Maximum zone-centre phonon frequency without LO shift, minimum optical phonon frequency and density for a set of crystals that contain tin

The table below gives the maximum zone-centre phonon frequency without LO shift, minimum optical phonon frequency and density of 11 crystals that contain tin. All values were calculated with SevenNet-l3i5 in SevenNet.

```
crystal,structure,"max. phonon at Γ, no LO shift (cm⁻¹)",min. optical phonon at Γ (cm⁻¹),density (g/cm³)
Si3GeSn2P8,Pm,508.99,-92.29,3.1
Si9Sn7,R3m,408.84,24.13,4.2
Sn5TeS4,I4/m,177.89,-85.99,5.4
SrAl2SnO6,R32,779.84,-215.02,5.5
SrCaSn2O6,I-42m,717.05,-143.21,5.7
ZrSnPb2O6,R3m,733.77,-94.06,8.1
SnPbTeO2,I4mm,461.19,29.10,8.1
Sn2Pb3O7,I4/mmm,645.11,-92.65,9.0
RuSnPb2O6,P4/mmm,711.10,-98.71,9.1
AuPd2Sn,Ama2,157.33,24.09,12.6
Cu3Pt3SnSb,Pmm2,180.29,34.28,13.2
```

Of the crystals in the table, Cu3Pt3SnSb has the highest minimum optical phonon frequency (34.28 cm⁻¹) and SrAl2SnO6 the lowest (-215.02 cm⁻¹). Crystals with a higher maximum zone-centre phonon frequency without LO shift mostly have a lower minimum optical phonon frequency.

The tendency does not hold for SnPbTeO2 and Sn5TeS4. With 461.19 cm⁻¹ against 177.89 cm⁻¹, SnPbTeO2 has the higher maximum zone-centre phonon frequency without LO shift, but with 29.10 cm⁻¹ against -85.99 cm⁻¹, its minimum optical phonon frequency is higher. Cu3Pt3SnSb and AuPd2Sn form a further exception. Of the two, Cu3Pt3SnSb has the higher maximum zone-centre phonon frequency without LO shift, 180.29 cm⁻¹ versus 157.33 cm⁻¹ for AuPd2Sn. Its minimum optical phonon frequency, however, is higher: 34.28 cm⁻¹ for Cu3Pt3SnSb and 24.09 cm⁻¹ for AuPd2Sn. The 6 crystals that contain oxygen have a mean minimum optical phonon frequency of -102.42 cm⁻¹. For the others, the mean is -19.16 cm⁻¹. In the phonon table, a negative frequency stands for an imaginary one. An imaginary frequency means that the structure is not stable in this form.